### Calculated maximum zone-centre phonon frequency without LO shift and Debye temperature of crystals that contain hafnium

This table gives the maximum zone-centre phonon frequency without LO shift and Debye temperature of 16 crystals that contain hafnium. The figures were calculated, using SevenNet-l3i5 within SevenNet 0.13.0.

```
crystal             max. phonon at Γ, no LO shift (cm⁻¹)  elastic Debye temperature (K)
Hf2SiSnO8 (Immm)                                  775.00                            528
Ba2HfPbO6 (P4/mmm)                                659.43                            409
Hf3Ge3N8 (R-3m)                                   713.93                            502
HfVCN (P3m1)                                      820.90                            516
HfMo2N3 (P6_3/mmc)                                597.41                            446
HfSi4C5 (I-4)                                     764.18                            622
Hf4W2C3N3 (Pm)                                    636.31                            322
HfSi5Ge6 (C2)                                     361.20                            251
HfTaSi (Pnma)                                     379.17                            282
Zr2HfCrN4 (R3m)                                   489.46                            436
Hf3Al2W3C4 (P3m1)                                 630.46                            269
HfCu (CsCl type)                                  131.48                            220
Zr2Hf3B4N (R3m)                                   547.38                            437
HfNbCN (P3m1)                                     797.51                            522
Hf2TiNbO8 (P2/m)                                  737.73                            491
HfSiGeSnO8 (Imm2)                                 803.42                            613
```

For the Debye temperature, the extremes are HfSi4C5 (622 K) and HfCu (220 K), the former being the highest and the latter the lowest. The Debye temperature and the maximum zone-centre phonon frequency without LO shift tend to rise together: a higher Debye temperature mostly goes with a higher maximum zone-centre phonon frequency without LO shift. One case running against this is HfSi4C5, whose Debye temperature (622 K) exceeds that of HfVCN (516 K) while its maximum zone-centre phonon frequency without LO shift (764.18 cm⁻¹) is lower than that of HfVCN (820.90 cm⁻¹).